# Maximum atomic spin moment and band gap on the k-point mesh across crystals that contain oxygen

Calculations with r2SCAN in VASP 6.6.1 supplied the maximum atomic spin moment and band gap on the k-point mesh shown for the 17 crystals that contain oxygen in this table. All structures were first relaxed with PBE+U, and the properties were then calculated on those geometries. A gap below 0.1 eV counts as zero. Mean atomic masses are listed for reference. They follow from the formulas rather than from the calculations. These results say nothing about whether each crystal can be made, and some of the structures exist only on paper.

| crystal | structure | max. spin moment of an atom (μB) | gap on the k-point mesh (eV) | mean atomic mass (u) |
|---|---|---|---|---|
| Rb3V2CrO8 | P-3m1 | 2.80 | 2.3 | 38.45 |
| Fe3AsO7 | R3m | 4.04 | 1.9 | 32.22 |
| Na2MgMn3O8 | R-3m | 2.98 | 1.6 | 25.94 |
| Ba2V2O7 | Cmcm | 0.00 | 1.4 | 44.41 |
| BaFeSiO4 | Pnma | 3.64 | 1.2 | 40.75 |
| Mn2Sn4O9F2 | C2/m | 4.60 | 1.2 | 45.10 |
| TiV4Pb5O15 | Cmm2 | 1.00 | 1.1 | 61.10 |
| NaVSnO4 | Pmc2_1 | 1.82 | 1.0 | 36.66 |
| CaV2P2O10 | Fdd2 | 1.09 | 0.9 | 24.26 |
| Cs2V2CrO8 | Pba2 | 1.94 | 0.8 | 42.13 |
| Cs2RbFeO3 | P2_13 | 3.83 | 0.7 | 65.02 |
| FeCoC2O6 | P-1 | 3.67 | 0.5 | 23.48 |
| Mn3AgO6 | Cc | 3.74 | 0.5 | 36.87 |
| La3YMn2O8 | P4mm | 4.33 | 0.4 | 53.11 |
| V2Ni2O3F9 | C2 | 1.77 | 0.4 | 27.39 |
| Ca3Co2O6 | R-3c | 2.91 | 0.3 | 30.37 |
| Sr3Cr2InO8 | Pmm2 | 2.35 | 0.0 | 43.55 |

No consistent pattern links the maximum atomic spin moment to the band gap on the k-point mesh among these crystals. No crystal here exceeds Rb3V2CrO8 in band gap on the k-point mesh, and none falls below Sr3Cr2InO8, whose value of 0.0 eV compares with 2.3 eV for Rb3V2CrO8.